Calculated ionisation energy and maximum atomic spin moment for single layers

This memo covers 8 single layers. For each one the table gives the ionisation energy and maximum atomic spin moment, calculated with LDA in CP2K. All structures used here had already been relaxed with PBE+D3(BJ).

```
crystal      ionisation energy (eV)  max. spin moment of an atom (μB)
CuSiO3                          7.2                               0.6
NiI2                            5.3                               1.2
NiBr2                           6.1                               1.3
CrI3                            5.9                               3.4
CrGeTe3                         5.1                               3.5
CrSiTe3                         5.2                               3.5
MnBi2Te4                        4.9                               4.6
MnBi2Te2Se2                     4.8                               4.6
```

Mean maximum atomic spin moment: 4.0 μB for the 4 crystals that contain tellurium, 1.6 μB for the others. I see a tendency for the maximum atomic spin moment to run against the ionisation energy: where the ionisation energy is higher, the maximum atomic spin moment is mostly smaller. Not every crystal fits. Compared with NiI2, NiBr2 has a higher ionisation energy (6.1 eV versus 5.3 eV) but a larger maximum atomic spin moment (1.3 μB versus 1.2 μB).